Volume per atom and density of crystals of space group R-3

We calculate the volume per atom and density of 10 crystals of space group R-3 with PBE, using VASP, and collect the results below. Unlike the other columns, the mean atomic mass follows from the formula rather than from the calculations.

| crystal | volume per atom (Å³) | mean atomic mass (u) | density (g/cm³) |
|---|---|---|---|
| K | 80.4 | 39 | 0.8 |
| Na | 39.6 | 23 | 1.0 |
| GeSnTe3 | 33.0 | 115 | 5.8 |
| Nb2MoTe6 | 29.5 | 116 | 6.5 |
| Bi6O | 27.7 | 181 | 10.9 |
| ZrHfSe3 | 23.6 | 101 | 7.1 |
| Hf7N | 20.1 | 158 | 13.0 |
| InB3 | 13.8 | 37 | 4.4 |
| Mn | 11.5 | 55 | 8.0 |
| Al2O3 | 9.2 | 20 | 3.7 |

Hf7N has the highest density in the table, at 13.0 g/cm³, and K the lowest, at 0.8 g/cm³. The density and the mean atomic mass mostly increase together across the table.

One exception is Mn compared with GeSnTe3. Its density is higher (8.0 g/cm³ against 5.8 g/cm³), while its mean atomic mass is lower (55 u against 115 u). With a volume per atom of 33.0 Å³ against 11.5 Å³, the atoms of GeSnTe3 take up more room than those of Mn. This makes GeSnTe3 less dense despite its heavier atoms, since density is mean atomic mass over volume per atom. Another exception involves Al2O3 and K. Al2O3 shows the higher density, 3.7 g/cm³ versus 0.8 g/cm³, but its mean atomic mass of 20 u is lower than the 39 u of K. Although K has heavier atoms than Al2O3, it has the lower density. The volume per atom explains this fully: 80.4 Å³ for K against 9.2 Å³ for Al2O3. Density equals mean atomic mass over volume per atom, so the larger volume outweighs the heavier atoms.